Overview of the net spin moment per atom, density of states near the Fermi level and formation energy of crystals of space group I4/mmm

I computed the net spin moment per atom, density of states near the Fermi level and formation energy of 8 crystals of space group I4/mmm at the PBEsol level with VASP 6.6.1, and the table below summarizes the values.

```
crystal        net moment per atom (μB)  DOS within 0.2 eV of the Fermi level (states/eV per atom)  formation energy (eV/atom)
Sr2RhO4                            0.13                                                        0.5                       −2.09
Ba2NiCu2Se2O2                      0.06                                                        0.5                       −1.33
LaMn2Si2                           0.67                                                        0.6                       −0.57
ThMn2Si2                           0.70                                                        0.6                       −0.65
ThCr2Ge2                           0.00                                                        0.7                       −0.37
ThCr2Si2                           0.00                                                        0.9                       −0.47
AlFe7                              1.75                                                        1.1                       −0.09
Fe2CoNi                            1.76                                                        1.2                        0.01
```

Crystals with a higher formation energy tend to have a higher density of states near the Fermi level as well, although the trend is not without exceptions. The tendency does not hold for ThCr2Ge2 and ThCr2Si2. The formation energy of ThCr2Ge2 is higher (−0.37 eV/atom, against −0.47 eV/atom for ThCr2Si2). Its density of states near the Fermi level is lower (0.7 states/eV per atom, against 0.9 states/eV per atom).